### Computed band gaps for crystals that contain tin

The table below lists the band gaps of 13 crystals that contain tin, calculated at the LDA level with FLEUR. The geometries were taken from earlier relaxations performed with HSE06. The column of mean atomic masses is derived from the formulas and is not a result of the calculations.

\begin{tabular}{lrrr}
\hline
crystal & structure & band gap (eV) & mean atomic mass (u) \\
\hline
TiSnO4 & I-4m2 & 2.356 & 38.43 \\
Ca6SiSnO2 & Fm-3m & 0.000 & 41.93 \\
ZnSnO3 & R3c & 1.375 & 46.42 \\
SnO2 & Fd-3m & 1.910 & 50.24 \\
SnO2 & fluorite & 0.253 & 50.24 \\
SrSnO3 & Imma & 1.823 & 50.87 \\
SrSnO3 & cubic perovskite & 1.284 & 50.87 \\
Ca3SnO & Pm-3m & 0.000 & 50.99 \\
HfZn2SnO6 & R3 & 2.438 & 52.40 \\
CeSnO4 & R-3m & 1.742 & 53.80 \\
BaSnO3 & cubic perovskite & 0.777 & 60.81 \\
Sn4TeSeS6 & R3m & 0.245 & 72.81 \\
Ba3SnO4 & Amm2 & 1.538 & 74.34 \\
\hline
\end{tabular}

Within this table, the mean atomic mass and the band gap show no clear relation to each other. With mean atomic masses of 50.24 u and 50.87 u, SnO2 (fluorite) and SrSnO3 (cubic perovskite) are nearly alike in this respect, whereas their band gaps, 0.253 eV and 1.284 eV, are clearly not.